Each row of the table below is one of 6 films that contain nickel. The columns give the density of states near the Fermi level, mean nearest-neighbour distance and surface energy, which we calculated with r2SCAN in VASP.

```
crystal        crystal structure    film  DOS within 0.2 eV of the Fermi level (states/eV per atom)  mean nearest-neighbour distance (Å)  surface energy (J/m²)
NiS(11-20)                   R3m   9.4 Å                                                      0.430                                2.194                   0.68
AlGaNi2(110)             Heusler   8.1 Å                                                      0.460                                2.433                   1.52
Co2NiSi6(100)             I4/mmm   5.6 Å                                                      0.483                                2.282                   1.87
YAl3Ni(010)                 Pnma   6.0 Å                                                      0.611                                2.505                   1.60
NiAuSn(001)               I4/mmm  18.8 Å                                                      0.679                                2.669                   0.75
NiMo2(101)                I4/mcm   9.2 Å                                                      1.140                                2.443                   2.86
```

- Of all the crystals, NiMo2(101) had the highest density of states near the Fermi level (1.140 states/eV per atom), while NiS(11-20) had the lowest (0.430 states/eV per atom).
- As a rule, a larger mean nearest-neighbour distance went along with a higher density of states near the Fermi level in this table. The rule was a tendency, and it had exceptions.
- Not all crystals followed this. Compared with Co2NiSi6(100), AlGaNi2(110) had a larger mean nearest-neighbour distance, 2.433 Å against 2.282 Å, and still a lower density of states near the Fermi level, 0.460 states/eV per atom against 0.483 states/eV per atom.
- A close look at AlGaNi2(110) and NiMo2(101) was useful. Their mean nearest-neighbour distance was almost equal, 2.433 Å and 2.443 Å, yet the density of states near the Fermi level was 0.460 states/eV per atom for AlGaNi2(110) and 1.140 states/eV per atom for NiMo2(101).